### Computed values of Debye temperature and elastic constant C33 for crystals that contain gallium

The following values of Debye temperature and elastic constant C33 were computed for 8 crystals that contain gallium. All calculations were performed with PET-MAD-S 1.6+D3(BJ) in UPET.

```
crystal           elastic Debye temperature (K)  C33 (GPa)
AlGa2N3 (P3m1)                              705     428.53
Sc2GaN3 (P-3m1)                             749     439.82
GaSb (wurtzite)                             257     115.86
AlGa4As5 (I-4)                              334     105.20
Ga2InSb3 (P3m1)                             228     102.53
GaBN2 (P-4m2)                               936     515.89
AlGa3TlAs5 (R3m)                            284     129.07
Sc4GaN5 (R3m)                               503     264.55
```

The elastic constant C33 and the Debye temperature are seen to rise together in most cases, so that crystals with a higher elastic constant C33 tend to show a higher Debye temperature. An exception to this is found in GaSb and AlGa4As5. The elastic constant C33 of GaSb is higher (115.86 GPa against 105.20 GPa), yet its Debye temperature is lower, at 257 K compared with 334 K.